## Crystals of space group C2/m, density, Young's modulus and Poisson's ratio

Computed with PBE+D3(BJ) (VASP 6.6.1): density, Young's modulus and Poisson's ratio for 7 crystals of space group C2/m.

```json
[
  {"crystal": "La2GeI2", "density (g/cm³)": 5.503, "Young's modulus (GPa)": 35.49, "Poisson's ratio": 0.2587},
  {"crystal": "AsPTe3", "density (g/cm³)": 6.189, "Young's modulus (GPa)": 63.91, "Poisson's ratio": 0.2004},
  {"crystal": "InAgCl4", "density (g/cm³)": 4.020, "Young's modulus (GPa)": 21.77, "Poisson's ratio": 0.3065},
  {"crystal": "MgZnBr4", "density (g/cm³)": 4.392, "Young's modulus (GPa)": 28.57, "Poisson's ratio": 0.2782},
  {"crystal": "As2Te3", "density (g/cm³)": 6.453, "Young's modulus (GPa)": 62.51, "Poisson's ratio": 0.2065},
  {"crystal": "GeSeS", "density (g/cm³)": 4.882, "Young's modulus (GPa)": 54.11, "Poisson's ratio": 0.2659},
  {"crystal": "ZnCdBr4", "density (g/cm³)": 5.080, "Young's modulus (GPa)": 26.83, "Poisson's ratio": 0.2913}
]
```

As2Te3 tops the table in density with 6.453 g/cm³, while InAgCl4 sits at the bottom with 4.020 g/cm³. Where the Poisson's ratio is higher, the density is mostly lower. As2Te3 breaks the pattern relative to AsPTe3, with a higher Poisson's ratio (0.2065 vs 0.2004) but a higher density (6.453 g/cm³ vs 6.189 g/cm³).